Calculated density and formation energy for crystals that contain vanadium

We calculated the density and formation energy of 7 crystals that contain vanadium with revPBE. The runs were done in SIESTA 5.4.2. The table below collects the results. The mean atomic mass column requires no calculation. The formula alone determines it.

\begin{tabular}{lrrr}
\hline
crystal & density (g/cm³) & formation energy (eV/atom) & mean atomic mass (u) \\
\hline
Ta3VS10 (Pm) & 4.53 & -0.66 & 65.3 \\
NbVO4 (Cmmm) & 5.07 & -2.48 & 34.6 \\
V12FeCoNi2 (Fm-3) & 6.79 & -0.17 & 52.7 \\
VNi4Mo (C2/m) & 8.70 & -0.16 & 63.6 \\
TaVC2 (P-6) & 9.49 & -0.06 & 64.0 \\
Ta3V2CrC6 (P-6) & 9.57 & -0.04 & 64.1 \\
Ta3VCr2C6 (P3) & 9.74 & 0.02 & 64.2 \\
\hline
\end{tabular}

Ta3VCr2C6 has the highest formation energy in the table, at 0.02 eV/atom. NbVO4 has the lowest, at −2.48 eV/atom. A higher density usually goes with a higher formation energy in this set. An exception appears for NbVO4 and Ta3VS10. Their densities are 5.07 g/cm³ and 4.53 g/cm³, so the density of NbVO4 is higher. Their formation energies are −2.48 eV/atom and −0.66 eV/atom, so the formation energy of NbVO4 is lower. Averaged over the 3 crystals that contain carbon, the formation energy is −0.03 eV/atom. The other crystals give a mean of −0.87 eV/atom.